**Computed band gaps for a set of crystals of space group R3m that contain arsenic**

Listed below are 14 crystals of space group R3m that contain arsenic together with their band gaps, as calculated with PBEsol in Quantum ESPRESSO. Before these calculations, all structures were relaxed with PBE. The mean atomic mass is included for reference. It comes from the formula, not from the calculations.

```
crystal	mean atomic mass (u)	band gap (eV)
Ga2In3As3P2	77.1	0.000
Al4SbAs3	56.8	0.537
Al2SbAs	62.7	0.320
Al5As3P2	42.2	1.283
Al3Ga4Sb3As4	73.2	0.000
Ga2BiAs	105.8	0.000
Al3Ga4As4P3	53.7	0.888
GaInAsP	72.6	0.000
Al5B2As5P2	42.4	0.371
Ga5As2P3	59.1	0.729
AlBAs2	46.9	0.437
AlIn4As5	86.1	0.000
Al2AsP	40.0	1.288
ZnGeAs2	72.0	0.000
```

For the 3 crystals that contain indium, the band gap averages 0.000 eV. The other crystals in the table average 0.532 eV. As a rule, crystals with a larger band gap tend to have a lower mean atomic mass, though the tendency is not strict. The tendency breaks down for Ga5As2P3 and Al5B2As5P2: Ga5As2P3 has the larger band gap of the two (0.729 eV against 0.371 eV), yet its mean atomic mass (59.1 u) is higher than that of Al5B2As5P2 (42.4 u).

With PBEsol, calculated band gaps tend to be smaller than the measured ones.